Calculated defect formation energy and maximum shift of a host atom for point defects in crystals that contain indium

For 14 point defects in crystals that contain indium, defect formation energy and maximum shift of a host atom were computed at the SevenNet-0 level with SevenNet, as listed below.

| crystal | crystal structure | defect | defect formation energy (eV) | max. shift of a host atom (Å) |
|---|---|---|---|---|
| Sc4InN3 | P6_3/mmc | Sc-on-In antisite, cell of 48 atoms | 0.4 | 0.04 |
| Ga2In3As5 | R3m | In-on-As antisite (site 5 of 5), cell of 30 atoms | 1.2 | 0.13 |
| GaInP2 | P-4m2 | Ga-on-P antisite, cell of 32 atoms | 1.3 | 0.14 |
| Ga4InSb5 | R3m | Ga-on-Sb antisite (site 5 of 5), cell of 30 atoms | 0.7 | 0.18 |
| AlGaIn2N4 | I-4 | Al-on-In antisite (site 2 of 2), cell of 32 atoms | −2.6 | 0.20 |
| GaIn3O6 | R3 | In vacancy (site 1 of 3), cell of 39 atoms | 7.7 | 0.20 |
| MgAlInO4 | R3m | In-on-Al antisite, cell of 28 atoms | 4.1 | 0.21 |
| In2Ni9Sb | P4/mmm | In-on-Ni antisite (site 4 of 4), cell of 48 atoms | 0.6 | 0.21 |
| InCuSeS | R3m | Cu interstitial, cell of 29 atoms | 0.5 | 0.22 |
| In2AsP | P-4m2 | P-on-In antisite, cell of 32 atoms | 1.1 | 0.25 |
| AlGa2InO6 | R3 | Li interstitial, cell of 41 atoms | −0.6 | 0.28 |
| InP | zinc blende | P vacancy, cell of 31 atoms | 1.3 | 0.36 |
| Al3InAs3P | Pm | P interstitial, cell of 33 atoms | 1.7 | 1.12 |
| Ga3InC3 | P-6m2 | Ga vacancy (4-fold site), cell of 27 atoms | 0.3 | 1.13 |

Of all entries, the In vacancy in GaIn3O6 reaches the highest defect formation energy (7.7 eV), while the Al-on-In antisite in AlGaIn2N4 has the lowest (−2.6 eV). Sorting by maximum shift of a host atom gives no recognizable pattern in defect formation energy. Mean defect formation energy: 3.7 eV for the 3 entries that contain oxygen, 0.6 eV for the rest.

The defects carry no charge. Each energy assumes atoms are exchanged with the pure elements.